Degree of spin polarisation near the Fermi level and mean nearest-neighbour distance for crystals that contain ruthenium

We calculated the degree of spin polarisation near the Fermi level and mean nearest-neighbour distance of 17 crystals that contain ruthenium at the PBE level with the unnamed code. The values are listed in the table below. These results do not establish that every crystal considered can be produced, and a number of them remain purely hypothetical.

| crystal | degree of spin polarisation (%) | mean nearest-neighbour distance (Å) |
|---|---|---|
| Ag2Pt3Ru5 (Cmmm) | 0.2 | 2.7100 |
| RuMo (CsCl type) | 18.4 | 2.6940 |
| CoPdPtRu (Pmmm) | 14.8 | 2.6887 |
| CuAuPtRu (Pmm2) | 9.4 | 2.6853 |
| Ti2MnRu (P4/mmm) | 43.6 | 2.6137 |
| Ba2RuSnO6 (P4/mmm) | 21.0 | 2.2073 |
| BaRuO3 (cubic perovskite) | 6.0 | 2.1897 |
| Ba2TaRuO6 (P4/mmm) | 37.9 | 2.1676 |
| NbRuPb2O6 (P4/mmm) | 53.2 | 2.1476 |
| BaSrRu2O6 (I-42m) | 27.7 | 2.1410 |
| CaLaRu2O6 (Fm-3m) | 41.4 | 2.1384 |
| TiRuPb2O6 (P4/mmm) | 20.8 | 2.1347 |
| HfRuSn2O6 (C2/m) | 83.9 | 2.1004 |
| SrCaRu2O6 (I-42m) | 45.7 | 2.0955 |
| KHf2RuO6 (C2/m) | 99.4 | 2.0677 |
| Cr2AuRuO4 (C2/m) | 63.9 | 2.0047 |
| Co3RuN (C2) | 51.8 | 1.8753 |

There is a general tendency for the mean nearest-neighbour distance to decrease as the degree of spin polarisation near the Fermi level increases. A comparison of Ti2MnRu and TiRuPb2O6 runs against this tendency. Ti2MnRu has the higher degree of spin polarisation near the Fermi level of the two (43.6 % against 20.8 %), while its mean nearest-neighbour distance (2.6137 Å) is larger than that of TiRuPb2O6 (2.1347 Å). The values of mean nearest-neighbour distance span the interval between 1.8753 Å, for Co3RuN, and 2.7100 Å, for Ag2Pt3Ru5.